# Computed band gap and ionisation energy in a set of films with (100) faces that contain phosphorus

The table below lists band gap and ionisation energy for 14 films with (100) faces that contain phosphorus, calculated with r2SCAN in GPAW. The structures used were those relaxed previously with PBEsol, a separate method.

| crystal | crystal structure | film | band gap (eV) | ionisation energy (eV) |
|---|---|---|---|---|
| Al5As4P(100) | Imm2 | 4.0 Å | 2.34 | 6.0 |
| GaIn4P5(100) | Imm2 | 4.1 Å | 2.01 | 5.6 |
| AlGa2As2P(100) | I-4m2 | 4.0 Å | 2.01 | 5.7 |
| Al4GaP5(100) | Imm2 | 7.7 Å | 1.71 | 6.0 |
| Al2GaP3(100) | I-4m2 | 7.7 Å | 1.63 | 5.9 |
| AlGa2P3(100) | I-4m2 | 7.7 Å | 1.56 | 5.8 |
| Ga2InP3(100) | Imm2 | 7.9 Å | 1.55 | 5.6 |
| AlGa2AsP2(100) | I-4m2 | 7.8 Å | 1.40 | 5.6 |
| Ga3As2P(100) | Imm2 | 7.9 Å | 1.34 | 5.4 |
| Al2GaP2N(100) | Imm2 | 9.0 Å | 1.20 | 5.4 |
| Ba5P4(100) | Pnma | 8.3 Å | 0.81 | 2.1 |
| GaIn2P3(100) | I-4m2 | 6.1 Å | 0.62 | 5.4 |
| Ga2AsP(100) | Pmn2_1 | 5.9 Å | 0.54 | 5.4 |
| BaLiGaP2(100) | I-4m2 | 7.9 Å | 0.15 | 3.9 |

The largest band gap in the table is that of Al5As4P(100), at 2.34 eV, and the smallest is that of BaLiGaP2(100), at 0.15 eV. As a tendency, the crystals whose ionisation energy is higher also show a larger band gap. One departure from this concerns AlGa2P3(100) and GaIn4P5(100). Although the ionisation energy of AlGa2P3(100) is higher, at 5.8 eV against 5.6 eV, its band gap is smaller, at 1.56 eV against 2.01 eV. Al2GaP3(100) and AlGa2As2P(100) form a further pair that does not follow the tendency. For Al2GaP3(100) the ionisation energy is 5.9 eV and for AlGa2As2P(100) it is 5.7 eV, so the ionisation energy of Al2GaP3(100) is higher. The band gap of Al2GaP3(100), 1.63 eV, is still smaller than that of AlGa2As2P(100), 2.01 eV. The mean band gap is 1.69 eV among the 7 crystals that contain aluminium and 1.00 eV among the remainder.